Values of electron affinity, ionisation energy and minimum direct gap in sheets that contain selenium

This table covers 9 sheets that contain selenium. Their electron affinity, ionisation energy and minimum direct gap were obtained from calculations with rSCAN in GPAW. Before these calculations, the structures had been relaxed using PBE+D3(BJ).

```
crystal,form,electron affinity (eV),ionisation energy (eV),minimum direct gap (eV)
MoSe2,4 layers,4.227,5.184,1.552
InSe,3 layers,4.673,5.800,1.161
ZrTeSe,2 layers,5.325,5.830,0.846
ZrHfSe4,2 layers,5.228,5.842,0.614
Cu2WSe2S2,2 layers,4.268,5.684,1.640
PtSnSe4,single layer,4.801,5.810,1.454
HfSe2,"turned 180°, Se over a hollow",5.609,6.411,1.202
MoTeSe,single layer,3.762,5.183,1.460
ZrHf3Se4S4,2 layers,5.297,6.122,0.914
```

As the ionisation energy increases, the minimum direct gap tends to decrease. Take HfSe2 and ZrTeSe. The ionisation energy of HfSe2 is higher, 6.411 eV against 5.830 eV, but its minimum direct gap, 1.202 eV, is larger than that of ZrTeSe, 0.846 eV. The tendency is also broken by Cu2WSe2S2 and MoTeSe, since the higher ionisation energy belongs to Cu2WSe2S2 (5.684 eV, against 5.183 eV for MoTeSe) while Cu2WSe2S2 has the larger minimum direct gap (1.640 eV, against 1.460 eV). Although their ionisation energy is almost equal (5.830 eV for ZrTeSe, 5.810 eV for PtSnSe4), the two crystals differ markedly in minimum direct gap, with 0.846 eV and 1.454 eV.